Table of ionisation energy, minimum direct gap and electron affinity for films with (010) faces

We calculated the ionisation energy, minimum direct gap and electron affinity of 9 films with (010) faces. The method was PBEsol, and the program was GPAW 26.7.0. The crystal structures were relaxed beforehand with LDA.

| crystal | crystal structure | film | ionisation energy (eV) | minimum direct gap (eV) | electron affinity (eV) |
|---|---|---|---|---|---|
| Ge2Sb2Se5(010) | Cm | 11.2 Å | 4.49 | 0.55 | 4.0 |
| ZnHg2Te3(010) | – | 13 Å, Te at the surface | 4.83 | 0.72 | 4.1 |
| ScInCu2O4(010) | C2/m | 8.1 Å | 4.31 | 0.83 | 3.5 |
| SrLiSb(010) | Pnma | 9.5 Å | 3.05 | 1.12 | 1.9 |
| ZnCd2Te2Se(010) | Imm2 | 4.3 Å | 5.16 | 1.53 | 3.6 |
| Si2GeN4(010) | P2_1/m | 5.9 Å | 5.99 | 1.66 | 4.3 |
| Ga3AlAs4(010) | Cm | 4.0 Å | 5.49 | 1.87 | 3.6 |
| HfSnS3(010) | Pnma | 3.7 Å | 6.13 | 1.98 | 4.2 |
| ZrPbS3(010) | Pnma | 3.7 Å | 6.06 | 2.05 | 4.1 |

The electron affinity ranges from 1.9 eV for SrLiSb(010) to 4.3 eV for Si2GeN4(010). The table shows a trend. When the electron affinity is larger, the ionisation energy is mostly higher too. Compare ZnHg2Te3(010) and Ga3AlAs4(010): electron affinity 4.1 eV and 3.6 eV, ionisation energy 4.83 eV and 5.49 eV. Here the crystal with the larger electron affinity has the lower ionisation energy, against the trend.